The lattice parameter a and formation energy of crystals of space group R3m that contain sulfur

In the following table you will find 9 crystals of space group R3m that contain sulfur together with their lattice parameter a and formation energy. All of these numbers were calculated with PBE+D3 in SIESTA.

| crystal | a (Å) | formation energy (eV/atom) |
|---|---|---|
| Sb2TeSeS | 4.143 | −0.2601 |
| CdHgTeS | 4.416 | −0.3293 |
| GaInS2 | 3.768 | −0.6854 |
| CdHgSeS | 4.280 | −0.4719 |
| Hg6PbS7 | 4.235 | −0.3348 |
| MgHgS2 | 4.128 | −0.9457 |
| InS | 3.933 | −0.6362 |
| ZnIn2S4 | 3.918 | −0.7042 |
| ZnS | 3.829 | −0.8847 |

Of all the crystals here, Sb2TeSeS has the highest formation energy (−0.2601 eV/atom), while MgHgS2 has the lowest (−0.9457 eV/atom). On the whole, the lattice parameter a is larger where the formation energy is higher, though not in every case. The tendency does not hold for GaInS2 and MgHgS2. The formation energy of GaInS2 is −0.6854 eV/atom and that of MgHgS2 is −0.9457 eV/atom, but the lattice parameter a of GaInS2, 3.768 Å, is smaller than the 4.128 Å of MgHgS2.